The following table gives the ionisation energy, electron affinity and band gap of 17 films with (001) faces that contain oxygen. Every value in it was calculated with LAK in VASP. Before these calculations, the structures had been relaxed with another method, namely PBEsol.

| crystal | crystal structure | film | ionisation energy (eV) | electron affinity (eV) | band gap (eV) |
|---|---|---|---|---|---|
| GeSnO4(001) | – | 8 Å, O at the surface | 7.7 | 6.074 | 1.60 |
| CdSnO3(001) | C2/m | 14.1 Å | 7.3 | 5.804 | 1.45 |
| Ge2SnO6(001) | C2/c | 10.6 Å | 7.6 | 5.712 | 1.87 |
| Ge3Sn3S4O8(001) | – | 8 Å, S at the surface | 6.6 | 5.629 | 1.02 |
| Ge3Sn3Se4O8(001) | – | 8 Å, Se at the surface | 5.6 | 5.087 | 0.54 |
| TiO2(001) | – | 12 Å, O at the surface | 6.5 | 4.630 | 1.88 |
| BiAsO4(001) | I4_1/a | 8.7 Å | 7.6 | 4.232 | 3.38 |
| SiGeO4(001) | P2_1/c | 9.4 Å | 7.6 | 4.141 | 3.47 |
| SiO2(001) | rutile | 9.4 Å | 7.1 | 3.757 | 3.33 |
| AlGaCu2O4(001) | Pnnm | 4.4 Å | 4.7 | 3.597 | 1.08 |
| LiAlO2(001) | P4_12_12 | 7.8 Å | 6.7 | 2.325 | 4.34 |
| ZrO2(001) | P4_2/mnm | 6.5 Å | 6.8 | 2.302 | 4.53 |
| KSbO2(001) | C2/c | 6.9 Å | 4.6 | 2.298 | 2.34 |
| CsSbO2(001) | C2/c | 4.7 Å | 4.6 | 1.794 | 2.77 |
| ZrHfO4(001) | P2_1 | 10.5 Å | 4.0 | 1.497 | 2.55 |
| SrCO3(001) | Pnma | 4.2 Å | 5.3 | 0.932 | 4.38 |
| BaO(001) | rock salt | 16.8 Å | 3.3 | 0.897 | 2.38 |

The electron affinity ranges from 0.897 eV for BaO(001) up to 6.074 eV for GeSnO4(001). Where the ionisation energy is higher, the electron affinity is mostly larger as well. I would point to SiGeO4(001) and Ge3Sn3S4O8(001) as a case that goes against this. Although SiGeO4(001) has the higher ionisation energy (7.6 eV, compared with 6.6 eV), its electron affinity (4.141 eV) is smaller than that of Ge3Sn3S4O8(001) (5.629 eV). A near match in ionisation energy, 6.6 eV for Ge3Sn3S4O8(001) and 6.7 eV for LiAlO2(001), does not carry over to the electron affinity, which is 5.629 eV and 2.325 eV. Splitting the table into the 5 crystals that contain tin and the rest, I find mean values of electron affinity of 5.661 eV and 2.700 eV.